Minimum direct gap and Poisson's ratio for a set of crystals that contain mercury

The table below lists the minimum direct gap and Poisson's ratio of 9 crystals that contain mercury, all calculated with WC in SIESTA.

```
crystal,minimum direct gap (eV),Poisson's ratio
Na4HgAs2 (R-3m),0.7,0.287
Na4HgSb2 (R-3m),0.9,0.300
Li2HgSiSe4 (I-42m),1.5,0.359
Mg2HgTe2Se (P3m1),0.8,0.366
MgHgTe2 (P3m1),0.5,0.367
MgHgS2 (P-4m2),1.3,0.378
ZnHgS2 (P6_3mc),0.5,0.385
MgHgSe2 (P3m1),0.4,0.385
Hg3PbTe4 (P-43m),1.0,0.419
```

Of the crystals in the table, Hg3PbTe4 has the highest Poisson's ratio (0.419) and Na4HgAs2 has the lowest Poisson's ratio (0.287). For these crystals, the minimum direct gap and the Poisson's ratio seem to vary independently of each other.